## Results for crystals of space group Pm that contain selenium: band gap and formation energy

Each row of the table is one of 15 crystals of space group Pm that contain selenium. The columns hold band gap and formation energy, and these were computed in VASP with LDA.

| crystal | band gap (eV) | formation energy (eV/atom) |
|---|---|---|
| Ta3VSe10 | 0.00 | −0.3505 |
| Zn5CdHg2Se8 | 0.26 | −0.5037 |
| Ga4Se3S | 0.94 | −0.5840 |
| In4Se3S | 0.28 | −0.5040 |
| Zn3BeCd4Se8 | 0.84 | −0.5756 |
| InSb3Te5Se | 0.00 | −0.1767 |
| W3MoTe5Se3 | 0.00 | −0.2955 |
| FePdSeO | 0.00 | −0.5633 |
| MgZnCd4Se5S | 0.80 | −0.6864 |
| TaVSe5 | 0.00 | −0.3490 |
| Zn8Cd2Te5Se4S | 0.40 | −0.4882 |
| HfSnSe2S2 | 0.00 | −0.9129 |
| Na2H2SeO | 2.13 | −1.0294 |
| Zn2InAgSe4 | 0.00 | −0.4629 |
| Zn8Cd2Te3Se4S3 | 0.54 | −0.5785 |

The formation energy and the band gap tend to move in opposite directions. A crystal with a higher formation energy usually has a smaller band gap. Not every pair fits. Compare Zn8Cd2Te5Se4S (formation energy −0.4882 eV/atom, band gap 0.40 eV) with HfSnSe2S2 (formation energy −0.9129 eV/atom, band gap 0.00 eV). The formation energy is higher for Zn8Cd2Te5Se4S, and yet the band gap is larger.